Listed here are 9 crystals that contain niobium with their volume per atom and formation energy, as calculated with LDA in Quantum ESPRESSO.

```
crystal	structure	volume per atom (Å³)	formation energy (eV/atom)
KNaNbSbO6	F-43m	12.1	-2.358
Nb2VN3	P-6m2	9.8	-1.530
HfNb2CN2	P3m1	10.8	-1.373
NbS	WC type	14.9	-1.217
NbN	zinc blende	12.9	-1.055
KNbSe3	R3m	25.5	-0.788
NbS	rock salt	15.3	-0.754
Nb4As3C	P3m1	15.4	-0.476
NbAl3	I4/mmm	15.3	-0.441
```

The formation energy ranges from -2.358 eV/atom for KNaNbSbO6 to -0.441 eV/atom for NbAl3. On the whole, the volume per atom is larger where the formation energy is higher. NbAl3 has a higher formation energy than KNbSe3 (-0.441 eV/atom against -0.788 eV/atom), yet its volume per atom is smaller: 15.3 Å³ against 25.5 Å³.